Fermi velocity and maximum atomic spin moment of crystals that contain manganese: calculated values

Listed below are 9 crystals that contain manganese with their Fermi velocity and maximum atomic spin moment. These are calculated values, obtained with LDA in SIESTA. The crystal structures had been relaxed beforehand with PBE.

```
crystal   structure  mean Fermi velocity (×10⁵ m/s)  max. spin moment of an atom (μB)
Ti2MnFe      P4/mmm                             3.6                             0.571
MnB2         P6/mmm                             4.6                             1.682
Mn2CoSi       F-43m                             1.3                             2.399
MnNi2Pt        Pmmm                             2.1                             3.306
MnCoPdPt       Pmmm                             2.6                             3.399
MnNiPdPt       Pmmm                             3.0                             3.478
MnFeTe2       P-3m1                             3.0                             3.651
MnCoTeSe       P3m1                             2.6                             3.812
MnNiO2       P4/mmm                             3.6                             4.056
```

The maximum atomic spin moment does not follow the Fermi velocity in any clear way here. The Fermi velocity ranges from 1.3 ×10⁵ m/s for Mn2CoSi to 4.6 ×10⁵ m/s for MnB2. Calculations of this kind do not show whether all of these crystals can actually be made, and some of them exist only on paper.